### Maximum atomic spin moments for crystals that contain cobalt

We calculated the maximum atomic spin moments of 9 crystals that contain cobalt at the r2SCAN level with VASP. The values are listed in the table below. All calculations used structures that had been relaxed beforehand with PBE+U. Unlike the other columns, the mean atomic mass is obtained from the formula alone and not from the calculations.

```
crystal               max. spin moment of an atom (μB)  mean atomic mass (u)
Mg2VCoO6 (P2_1/m)                                 0.00                 25.45
Mg2CoF6 (P-31c)                                   2.76                 24.61
Co2BiAsO6 (Cmcm)                                  2.67                 49.78
Cs2CoPdF6 (I4/mmm)                                2.74                 54.52
Ca3CoRe2O9 (Cmcm)                                 2.61                 46.37
Ca3Co3B4O12 (R3)                                  2.65                 24.19
K3FeCo2F9 (P6_3/mmc)                              3.91                 30.80
NbCo5O8 (R-3m)                                    2.69                 36.83
VInCoF6 (P4_2nm)                                  2.72                 37.63
```

K3FeCo2F9 shows the largest maximum atomic spin moment of all entries, 3.91 μB. At the other end of the range lies Mg2VCoO6, with 0.00 μB. We find no consistent trend linking the mean atomic mass to the maximum atomic spin moment among the entries listed. Ca3CoRe2O9 and Ca3Co3B4O12 have almost the same maximum atomic spin moment (2.61 μB and 2.65 μB) but clearly different values of mean atomic mass (46.37 u and 24.19 u). Averaged over the 5 crystals that contain oxygen, the maximum atomic spin moment is 2.12 μB. For the other crystals the average is 3.03 μB.